### Shear modulus, band gap, Debye temperature and bulk modulus across crystals of space group P-43m

This table covers 6 crystals of space group P-43m. Their shear modulus, band gap, Debye temperature and bulk modulus were calculated in the unnamed plane-wave code at the PBE level.

```
crystal      shear modulus (GPa)  band gap (eV)  elastic Debye temperature (K)  bulk modulus (GPa)
Na3Li5Se4                     10          2.659                          233.6                  29
Ti4Co4SbAs3                   85          1.202                          464.7                 155
Cu4SO                          4          1.148                          123.3                  86
Y4NiPt3Sb4                    49          0.283                          274.3                  96
Ge3As4                        29          0.188                          270.7                  48
Ge5Sn3                        31          0.000                          261.1                  48
```

Broadly, a higher Debye temperature goes with a higher shear modulus in this set. Compare Ge3As4 and Ge5Sn3: Ge3As4 has the higher Debye temperature, 270.7 K against 261.1 K, yet its shear modulus of 29 GPa is lower than the 31 GPa found for Ge5Sn3. In this set, the shear modulus is highest for Ti4Co4SbAs3 (85 GPa) and lowest for Cu4SO (4 GPa).

As is usual for PBE, the calculated band gaps are likely smaller than measured ones.